Calculated mean nearest-neighbour distance and formation energy for crystals of the Cu3Au type

Calculations with optB88-vdW in VASP 6.6.1 supplied the mean nearest-neighbour distance and formation energy for the 7 crystals of the Cu3Au type listed here. Mean atomic masses follow from the chemical formulas and are therefore not computed quantities.

| crystal | mean nearest-neighbour distance (Å) | formation energy (eV/atom) | mean atomic mass (u) |
|---|---|---|---|
| TiAl3 | 2.811 | -0.39 | 32 |
| Al3Rh | 2.739 | -0.48 | 46 |
| Ti3Cu | 2.797 | 0.00 | 52 |
| Ga3Rh | 2.798 | -0.09 | 78 |
| In3Rh | 3.081 | 0.09 | 112 |
| Hf3Cu | 3.009 | 0.07 | 150 |
| YPb3 | 3.450 | -0.31 | 178 |

There is a general tendency for the mean nearest-neighbour distance to be larger where the mean atomic mass is higher. One departure from the rule concerns Ti3Cu and TiAl3. Although Ti3Cu has the higher mean atomic mass (52 u, compared with 32 u), its mean nearest-neighbour distance of 2.797 Å is smaller than the 2.811 Å of TiAl3.

In the series Al3Rh 2.739 Å, Ga3Rh 2.798 Å, In3Rh 3.081 Å, only one element changes, moving down a group of the periodic table, and the mean nearest-neighbour distance rises at every step. The spread in mean nearest-neighbour distance is bounded by Al3Rh, at 2.739 Å, and YPb3, at 3.450 Å.